### Computed maximum gap near the Fermi level, substitution energy, distance to the site's neighbours and change in volume per atom of point defects in crystals that contain calcium

Given below: maximum gap near the Fermi level, substitution energy, distance to the site's neighbours and change in volume per atom of 11 point defects in crystals that contain calcium. All values were calculated with r2SCAN, using VASP.

| crystal | crystal structure | defect | max. gap near the Fermi level (eV) | substitution energy (eV) | mean distance to neighbours (Å) | change in volume (%) |
|---|---|---|---|---|---|---|
| Ca2Br3Cl | Pm | Bi-doped, cell of 24 atoms | 2.1 | 6.085 | 3.1294 | 1.17 |
| CaMg2Bi2 | P-3m1 | In-doped, cell of 30 atoms | 0.4 | 1.415 | 3.0468 | 1.14 |
| CaSe | rock salt | Pb-doped, cell of 32 atoms | 2.7 | 3.440 | 3.0393 | 0.99 |
| CaLiP | P-62m | Mg-doped, cell of 27 atoms | 1.8 | 1.595 | 3.0181 | 0.52 |
| Ca3AsCl3 | Pm-3m | Se-doped, cell of 28 atoms | 2.3 | 2.475 | 2.8367 | 0.64 |
| CaZn2P2 | P-3m1 | Te-doped, cell of 30 atoms | 1.1 | 1.140 | 2.7859 | 3.50 |
| SrCaTi2O6 | I-42m | Pb-doped, cell of 40 atoms | 2.5 | 4.722 | 2.7724 | 0.32 |
| CaMgF4 | P4/mmm | Sc-doped, cell of 24 atoms | 7.0 | 1.806 | 2.2550 | -1.58 |
| Ca2SiCO6 | R32 | Lu-doped, cell of 40 atoms | 4.3 | 1.170 | 2.2545 | -0.08 |
| CaH2 | Pnma | Cu-doped, cell of 24 atoms | 1.3 | 3.391 | 2.2367 | -0.69 |
| Ca3LiMgB3N6 | R-3m | O-doped, cell of 28 atoms | 1.3 | -1.442 | 1.3535 | 0.34 |

Change in volume per atom and distance to the site's neighbours mostly rise together: a larger change in volume per atom usually means a larger distance to the site's neighbours. Counterexample: Te-doped CaZn2P2 and Pb-doped CaSe. Change in volume per atom: 3.50 % and 0.99 %. Distance to the site's neighbours: 2.7859 Å and 3.0393 Å. So Te-doped CaZn2P2 has the larger change in volume per atom and yet the smaller distance to the site's neighbours. For the 3 crystals that contain magnesium, the distance to the site's neighbours averages 2.2184 Å. For the remaining crystals it averages 2.7591 Å. The defects are neutral, and their energies are for atoms exchanged with the pure elements.